This table holds formation energy and band gap of 9 crystals that contain oxygen. None of it is measured. I calculated everything with PBE in the unnamed plane-wave code.

```
crystal            formation energy (eV/atom)  band gap (eV)
BiSbSe2O2 (Cmmm)                        -0.45           0.00
Ca3ZnCu2O6 (P2/m)                       -1.84           0.00
BaLaRu2O6 (Fm-3m)                       -1.85           0.00
BaMgSeO (Pm)                            -2.00           1.94
VO2 (C2/m)                              -2.37           0.00
Sr2TiSnO6 (I4/m)                        -2.66           2.87
Sr2HfSnO6 (I4/m)                        -2.77           3.88
ZrTi3O8 (Cmmm)                          -3.09           1.95
HfTi3O8 (Pm)                            -3.11           2.85
```

A higher formation energy tends to go with a smaller band gap, though not in every case. Compare Sr2TiSnO6 and ZrTi3O8. The formation energy of Sr2TiSnO6 is higher (-2.66 eV/atom against -3.09 eV/atom), but its band gap, 2.87 eV, is larger than that of ZrTi3O8, 1.95 eV. I split the table: 3 crystals contain titanium, with a mean band gap of 2.56 eV. The rest have a mean of 0.97 eV.